## Volume per atom and formation energy of crystals of space group Pmmm from calculation

Using ABINIT with PBEsol, the volume per atom and formation energy were calculated for 11 crystals of space group Pmmm, and the table below presents them side by side. While the other values are calculated, the mean atomic mass simply follows from the chemical formula of each crystal.

| crystal | volume per atom (Å³) | formation energy (eV/atom) | mean atomic mass (u) |
|---|---|---|---|
| Si3GeO8 | 8.210 | -2.510 | 23.74 |
| TiSi3O8 | 8.485 | -2.823 | 21.68 |
| HfTi3N4 | 9.897 | -1.944 | 47.26 |
| HfGeSn2O8 | 11.641 | -2.122 | 51.38 |
| YScIn2N4 | 12.723 | -0.868 | 52.44 |
| TaVW2 | 15.483 | -0.057 | 149.89 |
| LiYAuP2 | 16.715 | -0.808 | 70.95 |
| TlPbI2Br | 40.899 | -0.739 | 149.06 |
| KPbIBrCl | 41.199 | -1.259 | 97.71 |
| RbPbIBrCl | 41.417 | -1.306 | 106.98 |
| CsPbIBrCl | 41.729 | -1.369 | 116.47 |

Crystals with a higher mean atomic mass tend to have a larger volume per atom as well, although this is a tendency rather than a strict rule. Compare TaVW2 with KPbIBrCl: TaVW2 has the higher mean atomic mass, 149.89 u against 97.71 u, while its volume per atom of 15.483 Å³ is smaller than the 41.199 Å³ of KPbIBrCl. A further exception is TlPbI2Br: its mean atomic mass of 149.06 u is higher than the 106.98 u of RbPbIBrCl, yet its volume per atom, 40.899 Å³, is smaller than that of RbPbIBrCl, 41.417 Å³. Along KPbIBrCl 41.199 Å³, RbPbIBrCl 41.417 Å³, CsPbIBrCl 41.729 Å³, where only one element changes down its group, the volume per atom increases from each crystal to the next.